Calculated lattice parameter b and lattice parameter c of crystals of space group P-1

We consider 18 crystals of space group P-1. Their lattice parameter b and lattice parameter c were calculated at the rigid-ion Morse level with LAMMPS and are listed in the table.

\begin{tabular}{lrr}
\hline
crystal & b (Å) & c (Å) \\
\hline
ZrGe2SnO8 & 4.94 & 4.98 \\
TiSi2GeO8 & 5.24 & 5.20 \\
Si2GeSnO8 & 5.30 & 5.23 \\
ZrSi2GeO8 & 5.34 & 5.24 \\
ZrSiGe2O8 & 5.38 & 5.32 \\
SiGe2SnO8 & 5.30 & 5.35 \\
SiGeSn2O8 & 5.38 & 5.45 \\
ZrSiGeSnO8 & 5.39 & 5.47 \\
Ti2GeSnO8 & 5.47 & 5.48 \\
TiSiSn2O8 & 5.44 & 5.49 \\
ZrTiSiSnO8 & 5.54 & 5.51 \\
TiGeSn2O8 & 5.51 & 5.54 \\
Li2TiCoO4 & 5.96 & 5.86 \\
MgGe2O5 & 5.51 & 6.91 \\
ZnGe2O5 & 5.46 & 6.99 \\
BaGe2O5 & 5.83 & 7.20 \\
Li4SiO4 & 5.12 & 7.44 \\
Al2SiO5 & 7.11 & 7.83 \\
\hline
\end{tabular}

The largest lattice parameter b in the table belongs to Al2SiO5 (7.11 Å), and the smallest to ZrGe2SnO8 (4.94 Å). The lattice parameter c and the lattice parameter b broadly rise together: a larger lattice parameter c usually goes with a larger lattice parameter b. Compared with Ti2GeSnO8, Li4SiO4 has a larger lattice parameter c (7.44 Å versus 5.48 Å) but a lattice parameter b that is smaller (5.12 Å versus 5.47 Å), contrary to the general tendency. A mean lattice parameter b of 5.39 Å is found for the 13 crystals that contain germanium, compared with 5.83 Å for the rest.